Calculations with PET-MAD-S 1.6 in UPET gave the volume per atom and elastic constant C44 of 16 crystals that contain indium. These values are collected in the table.

| crystal | volume per atom (Å³) | C44 (GPa) |
|---|---|---|
| GaInN2 (R-3m) | 11.0 | 104.07 |
| ScInN2 (P-3m1) | 11.9 | 110.32 |
| GaIn4N5 (R-3m) | 12.0 | 95.93 |
| InCu2Ag (F-43m) | 15.4 | 39.80 |
| InPt6P (P4/mmm) | 15.4 | 50.55 |
| LiInAg2 (Heusler) | 17.9 | 39.57 |
| Al3GaInP5 (R3m) | 21.5 | 38.31 |
| AlGa3In2P6 (P3m1) | 22.1 | 33.63 |
| InAu3Sn4 (P-3m1) | 24.6 | 10.90 |
| BaZrIn6 (P4/mmm) | 26.1 | 32.66 |
| In5As2P3 (R3m) | 26.8 | 23.93 |
| CsRbLiInCl6 (F-43m) | 26.9 | 17.42 |
| In4SbP3 (P-43m) | 27.8 | 35.09 |
| InCuTe2 (P3m1) | 30.2 | 11.76 |
| GaInSb2 (P3m1) | 32.0 | 20.16 |
| GaIn2Sb3 (P3m1) | 33.0 | 21.00 |

Where the elastic constant C44 is higher, the volume per atom is mostly smaller. In4SbP3 and InAu3Sn4 break the tendency. With 35.09 GPa, the elastic constant C44 of In4SbP3 is higher than the 10.90 GPa of InAu3Sn4. Its volume per atom, 27.8 Å³, is larger than the 24.6 Å³ of InAu3Sn4. GaIn2Sb3 and CsRbLiInCl6 form another exception. GaIn2Sb3 has the higher elastic constant C44, 21.00 GPa against 17.42 GPa. Its volume per atom is nonetheless larger, 33.0 Å³ against 26.9 Å³. Averaged over the 3 crystals that contain nitrogen, the elastic constant C44 is 103.44 GPa. Averaged over the others, it is 28.83 GPa. For ScInN2, the elastic constant C44 is 110.32 GPa. No other crystal here reaches that. At the other end stands InAu3Sn4, with 10.90 GPa.